Elemental crystals: calculated mean nearest-neighbour distance and net spin moment per atom

Using VASP 6.6.1, I obtained the mean nearest-neighbour distance and net spin moment per atom of 9 elemental crystals at the r2SCAN+rVV10 level. These calculated values are listed in the table.

| crystal | structure | mean nearest-neighbour distance (Å) | net moment per atom (μB) |
|---|---|---|---|
| Fe | I4/mmm | 2.403 | 0.00 |
| Fe | bcc | 2.471 | 2.62 |
| Ni | bcc | 2.388 | 0.61 |
| Ir | bcc | 2.681 | 0.76 |
| Ni | hcp | 2.438 | 0.70 |
| Ni | I4/mmm | 2.405 | 0.67 |
| Co | fcc | 2.474 | 1.80 |
| Co | P6_3/mmc | 2.464 | 1.78 |
| Co | hcp | 2.454 | 1.69 |

The net spin moment per atom ranges from 0.00 μB for Fe (I4/mmm) to 2.62 μB for Fe (bcc). The mean nearest-neighbour distance and the net spin moment per atom broadly go together in this table. A larger mean nearest-neighbour distance usually comes with a larger net spin moment per atom. The trend breaks down for Ir relative to Fe (bcc). Its mean nearest-neighbour distance is larger, at 2.681 Å against 2.471 Å, but its net spin moment per atom is smaller, at 0.76 μB against 2.62 μB. Of the crystals in the table, 3 contain cobalt. Their net spin moment per atom averages 1.76 μB, against 0.89 μB for all others.